This table covers 17 crystals of three elements. Their bulk modulus and Grüneisen parameter were calculated with PET-OMAD-S using UPET 0.3.1.

```
crystal	bulk modulus (GPa)	Grüneisen parameter at 300 K
PdPt2Te6 (R-3)	73	2.096
Ti4Al3Cu (I4/mmm)	118	1.897
NiIrSi4 (P4/mmm)	168	1.806
Y3AgIr2 (P-3m1)	112	1.799
K4HF3 (Pm-3m)	26	1.702
Y3ScS4 (Pm-3m)	101	1.660
Y2ZnHg (Heusler)	65	1.593
Ta2AsP (Pc)	192	1.515
Mg8SiSn3 (Pm-3m)	41	1.237
MgGeS3 (R-3)	76	1.205
Be3HgTe4 (P-43m)	54	1.067
SiSn3O8 (Immm)	199	1.054
AlInO3 (R3c)	174	0.912
GaAl3N4 (Pm)	192	0.781
WSi3C4 (P3m1)	220	0.761
ZnCdTe2 (P3m1)	43	0.622
Cd4Te3S (P-43m)	43	0.556
```

No clear relation between bulk modulus and Grüneisen parameter appears in this table.